### The change in volume per atom and density of states near the Fermi level of point defects in crystals that contain carbon

The table covers 6 point defects in crystals that contain carbon. Its columns give the change in volume per atom and density of states near the Fermi level, as calculated with WC in SIESTA 5.4.2.

```
crystal,crystal structure,defect,change in volume (%),DOS within 0.4 eV of the Fermi level (states/eV per atom)
Si2GeC,Pmm2,12.5% P,-0.652,0.20
Ta3Nb2C5,I4/mmm,10% B,0.736,0.32
MoSi2C3,P3m1,12.5% Sb,3.385,0.38
WSiC2,P3m1,12.5% In,1.791,0.36
Ge8Pb3C,Pm,12.5% P,-4.594,0.35
MoC,WC type,25% Mn,-5.428,0.31
```

The change in volume per atom and the density of states near the Fermi level tend to rise together. A larger change in volume per atom usually goes with a higher density of states near the Fermi level. Si2GeC with 12.5% P and Ge8Pb3C with 12.5% P are an exception. Si2GeC with 12.5% P has the larger change in volume per atom (-0.652 % against -4.594 %). Yet its density of states near the Fermi level is lower, at 0.20 states/eV per atom against 0.35 states/eV per atom. Of the crystals in the table, MoSi2C3 with 12.5% Sb has the highest density of states near the Fermi level, at 0.38 states/eV per atom. Si2GeC with 12.5% P has the lowest, at 0.20 states/eV per atom.